The table lists lattice parameter a, formation energy and elastic constant C44 for 9 crystals with the Heusler structure, calculated with PET-OMat-S in UPET.

```
crystal   a (Å)  formation energy (eV/atom)  C44 (GPa)
MnFe2Si  5.5793                      -0.357        167
MnGaNi2  5.7876                      -0.303        114
TiNi2Cu  5.7952                      -0.290        102
AlNi2W   5.9057                      -0.153         93
LiGa2Ru  6.0688                      -0.335         80
Ni2AgSn  6.1737                      -0.052         70
Co2MoGe  5.8824                       0.080         53
LiAgPd2  6.2843                      -0.222         42
NiRuGe2  6.0372                      -0.013         12
```

Where the formation energy is higher, the elastic constant C44 is usually lower. Compare TiNi2Cu and LiGa2Ru: the formation energy is higher for TiNi2Cu (-0.290 eV/atom, against -0.335 eV/atom), but the elastic constant C44 is higher (102 GPa, against 80 GPa).